Computed Debye temperature and shear modulus, crystals that contain aluminium

The table lists the Debye temperature and shear modulus of 19 crystals that contain aluminium, calculated with PET-MAD-S 1.6 in UPET.

```
crystal	structure	elastic Debye temperature (K)	shear modulus (GPa)
Sc2AlIn3N6	P31m	457.4	59
Al4CoRu3	Im-3m	564.4	121
YScAlInN4	Pm	634.8	112
AlGa5As3P3	Pm	373.3	44
Ti2NbAl9	C2/m	639.8	91
TiAl3	Cu3Au type	580.4	67
AlIn4As3N2	C2	316.9	40
Sc2AlGaN4	Imm2	853.4	157
Al2GaIn2B3P8	Pm	514.8	61
Al3SbAsP	Imm2	369.2	37
AlCuW2O8	C2/c	435.1	63
ZrAl4Cu	Cmme	274.2	19
Al3GaF12	Im-3m	689.1	74
Al4GeSb2Se	I-42m	310.9	31
Al3In3Sb2AsP3	P1	297.9	32
NbAl10W	P321	491.4	67
Y2AlN3	Immm	635.9	109
Al2BiAs	P3m1	263.8	29
TiAlIrRu	P4mm	442.9	113
```

Of all entries, Sc2AlGaN4 has the highest Debye temperature (853.4 K). The lowest belongs to Al2BiAs (263.8 K). Crystals with a higher shear modulus mostly have a higher Debye temperature as well. Al4CoRu3 departs from the tendency relative to Al3GaF12: a higher shear modulus (121 GPa against 74 GPa) with a lower Debye temperature (564.4 K against 689.1 K). Calculations of this kind say nothing about whether each crystal can be made, and some of these crystals exist only on paper.